## Band gap and ionisation energy in a set of films that contain aluminium

We calculated the band gap and ionisation energy of 11 films that contain aluminium with PBEsol, using VASP, and the results are collected in the table.

<table>
<tr><th>crystal</th><th>crystal structure</th><th>film</th><th>band gap (eV)</th><th>ionisation energy (eV)</th></tr>
<tr><td>InAlSb2(11-20)</td><td>R3m</td><td>11.2 Å</td><td>0.519</td><td>4.722</td></tr>
<tr><td>AlIn2Sb2As(11-20)</td><td>P3m1</td><td>11.1 Å</td><td>0.658</td><td>4.796</td></tr>
<tr><td>Al6SeC3S2(10-10)</td><td>P31m</td><td>10.4 Å</td><td>1.529</td><td>4.833</td></tr>
<tr><td>AlBAsN(11-20)</td><td>R3m</td><td>4.9 Å</td><td>0.302</td><td>4.876</td></tr>
<tr><td>Al2SbP(110)</td><td>–</td><td>9 Å, P at the surface</td><td>0.689</td><td>5.098</td></tr>
<tr><td>AlGa3As2P2(010)</td><td>Cm</td><td>7.9 Å</td><td>1.048</td><td>5.262</td></tr>
<tr><td>LaAlH6(11-20)</td><td>R-3m</td><td>12.9 Å</td><td>2.136</td><td>5.317</td></tr>
<tr><td>GaAlN2(11-20)</td><td>R3m</td><td>4.7 Å</td><td>1.381</td><td>5.406</td></tr>
<tr><td>Al5As3P2(010)</td><td>Cm</td><td>7.9 Å</td><td>1.139</td><td>5.537</td></tr>
<tr><td>InAlN2(010)</td><td>Pna2_1</td><td>10.0 Å</td><td>1.276</td><td>5.589</td></tr>
<tr><td>AlGa2P2N(11-20)</td><td>P3m1</td><td>3.6 Å</td><td>2.186</td><td>5.808</td></tr>
</table>

If we compare the band gap with the ionisation energy, we find that the two rise together for the most part. The tendency does not always hold. For Al6SeC3S2(10-10) the band gap is 1.529 eV, for AlGa3As2P2(010) it is 1.048 eV. The ionisation energy of Al6SeC3S2(10-10) is 4.833 eV, which is lower than the 5.262 eV of AlGa3As2P2(010). Among the crystals, 3 contain antimony. Their mean ionisation energy is 4.872 eV, whereas that of the others is 5.329 eV. The highest ionisation energy in the table belongs to AlGa2P2N(11-20), at 5.808 eV, and the lowest to InAlSb2(11-20), at 4.722 eV.